What follows is a table of 8 point defects in crystals that contain nitrogen, each given with its defect formation energy, maximum gap near the Fermi level and outward shift of the neighbours. None of these figures was measured: they come from calculations with PBE, carried out in Quantum ESPRESSO 7.5.

```
crystal     crystal structure                                                    defect  defect formation energy (eV)  max. gap near the Fermi level (eV)  mean outward shift of neighbours (Å)
Si3GeSn2N8                 Pm                Si vacancy (site 2 of 3), cell of 27 atoms                         10.69                                0.87                                  0.10
Al6C3N2                  R-3m  N-on-Al antisite (next to 1 C and 3 N), cell of 33 atoms                          5.19                                0.89                                  0.23
Al6P5N                   P31m                Al vacancy (site 1 of 3), cell of 35 atoms                          4.56                                1.12                                  0.15
AlGaIn2N4                P3m1       N vacancy (next to 3 Al and 1 Ga), cell of 31 atoms                          3.85                                0.91                                  0.06
Sc7InN8                  Cmmm                 N vacancy (site 4 of 4), cell of 31 atoms                          3.55                                0.45                                  0.08
Zr3N4                   Fd-3m                               N vacancy, cell of 27 atoms                          3.06                                0.66                                  0.09
ScAlGa2N4                P3m1                       Ga-on-Sc antisite, cell of 32 atoms                          2.21                                2.21                                 −0.08
Sc3In2N5                 C2/m       N vacancy (next to 4 In and 2 Sc), cell of 29 atoms                          1.78                                0.60                                  0.02
```

Crystals with a larger outward shift of the neighbours tend, on the whole, to have a higher defect formation energy as well. The trend fails for the N vacancy in Zr3N4 against the N vacancy in AlGaIn2N4: the N vacancy in Zr3N4 leads in outward shift of the neighbours (0.09 Å against 0.06 Å), but its defect formation energy is lower (3.06 eV against 3.85 eV).

The 3 crystals that contain scandium have a mean outward shift of the neighbours of 0.01 Å, the others one of 0.13 Å. The largest outward shift of the neighbours in the table belongs to the N-on-Al antisite in Al6C3N2 (0.23 Å), the smallest to the Ga-on-Sc antisite in ScAlGa2N4 (−0.08 Å).